### Calculated maximum atomic spin moment and gap between filled and empty levels for point defects in crystals that contain aluminium

The table lists the maximum atomic spin moment and gap between filled and empty levels of 8 point defects in crystals that contain aluminium, all calculated with r2SCANh in VASP. Before these calculations, the structures had been relaxed with PBEsol.

| crystal | crystal structure | defect | max. spin moment of an atom (μB) | gap between filled and empty levels (eV) |
|---|---|---|---|---|
| GaAl3N4 | P3m1 | N interstitial, +3% biaxial strain in the (0001) plane, cell of 33 atoms | 0.35 | 0.00 |
| Al2AsP | P-4m2 | As vacancy, cell of 31 atoms | 0.05 | 0.62 |
| ScAl3O6 | R3 | Al vacancy (site 3 of 3), cell of 39 atoms | 0.51 | 0.62 |
| Al3InN4 | P-43m | In vacancy, cell of 31 atoms | 0.49 | 1.39 |
| ScAlTeC | R3m | Sc vacancy, cell of 27 atoms | 0.33 | 1.35 |
| AlN | wurtzite | 6.25% Pb, +1% biaxial strain in the (0001) plane | 0.19 | 1.00 |
| AlB2N3 | P3m1 | 25% Si | 0.14 | 0.39 |
| AlGaCu2O4 | P-3m1 | Cd-doped, −3% biaxial strain in the (0001) plane, cell of 32 atoms | 0.19 | 0.35 |

Looking at gap between filled and empty levels, the range runs from 0.00 eV for the N interstitial in GaAl3N4 up to 1.39 eV for the In vacancy in Al3InN4. Sorting by maximum atomic spin moment does not put the gap between filled and empty levels in any recognisable order.